**Minimum direct gap, ionisation energy and electron affinity calculated for films that contain molybdenum**

For 6 films that contain molybdenum, the minimum direct gap, ionisation energy and electron affinity were calculated with r2SCAN using VASP 6.6.1, and the results are collected in the table. The crystal structures had been relaxed beforehand with PBEsol.

| crystal | crystal structure | film | minimum direct gap (eV) | ionisation energy (eV) | electron affinity (eV) |
|---|---|---|---|---|---|
| CaMoO4(001) | – | 8 Å, O at the surface | 3.717 | 7.79 | 4.07 |
| MoSnO4(110) | I4_1md | 4.7 Å | 3.123 | 6.88 | 3.85 |
| Ca3Mo3S4O8(001) | – | 8 Å, S at the surface | 1.898 | 6.78 | 4.88 |
| TiMoN2O2(001) | C2/m | 18.9 Å | 1.873 | 6.61 | 5.02 |
| Ca3Mo3Se4O8(001) | – | 8 Å, Se at the surface | 1.162 | 6.00 | 4.84 |
| MoSi3C4(11-20) | P3m1 | 4.6 Å | 0.218 | 5.18 | 4.97 |

In this set, the electron affinity was largest for TiMoN2O2(001), with 5.02 eV, and smallest for MoSnO4(110), with 3.85 eV. The ionisation energy and the electron affinity mostly ran in opposite directions: crystals with a higher ionisation energy generally showed a smaller electron affinity. Against this tendency, CaMoO4(001) had a higher ionisation energy than MoSnO4(110) (7.79 eV against 6.88 eV) but an electron affinity that was larger (4.07 eV against 3.85 eV). A nearly equal ionisation energy did not mean a similar electron affinity: MoSnO4(110) (6.88 eV) and Ca3Mo3S4O8(001) (6.78 eV) gave an electron affinity of 3.85 eV and 4.88 eV, respectively.